We used VASP 6.6.1 with HSE06 to calculate the density, lattice parameter a and formation energy of 11 crystals of space group R-3c that contain oxygen. The table shows the values.

| crystal | density (g/cm³) | a (Å) | formation energy (eV/atom) |
|---|---|---|---|
| TaAgO3 | 9.20 | 5.5311 | -2.1222 |
| AlBiO3 | 8.84 | 5.3499 | -2.0996 |
| SrHfO3 | 7.69 | 5.7790 | -3.5507 |
| In2O3 | 7.24 | 5.4997 | -1.6525 |
| CdSiO3 | 6.83 | 5.0581 | -1.9691 |
| Ga2O3 | 6.44 | 4.9891 | -1.9628 |
| SrSnO3 | 6.37 | 5.7461 | -2.3128 |
| LaScO3 | 5.80 | 5.7600 | -3.7131 |
| SrZrO3 | 5.42 | 5.8259 | -3.4633 |
| SrTiO3 | 5.15 | 5.5125 | -3.3219 |
| Al2O3 | 4.00 | 4.7540 | -3.1969 |

There is a tendency for the formation energy to decrease as the lattice parameter a increases. For In2O3 and Al2O3 the order is not as expected. In2O3 has a larger lattice parameter a (5.4997 Å against 4.7540 Å) and a higher formation energy (-1.6525 eV/atom against -3.1969 eV/atom). Averaged over the 4 crystals that contain strontium, the lattice parameter a is 5.7159 Å. The other crystals average 5.2774 Å.